**Calculated Poisson's ratio and minimum optical phonon frequency of crystals of space group P4/mmm**

The table below lists the Poisson's ratio and minimum optical phonon frequency of 8 crystals of space group P4/mmm, as calculated with PET-OMat-S in UPET 0.3.1.

```
crystal        Poisson's ratio  min. optical phonon at Γ (cm⁻¹)
Ti2MnFe                  0.313                            152.4
NbZnNi2                  0.314                            143.4
Cu7Ir                    0.355                            105.9
Cu2PtW                   0.413                             62.8
Co5Ni2Pt3                0.172                             52.4
Ba2Ca2HgPd3O8            0.352                           -103.4
TaWCN                    0.336                           -150.8
Ti2PN                    0.282                           -178.8
```

In this table, minimum optical phonon frequency and Poisson's ratio show no clear relation to each other. A negative entry in this table of phonon frequencies should be read as an imaginary frequency, and it indicates that the structure is unstable in this form.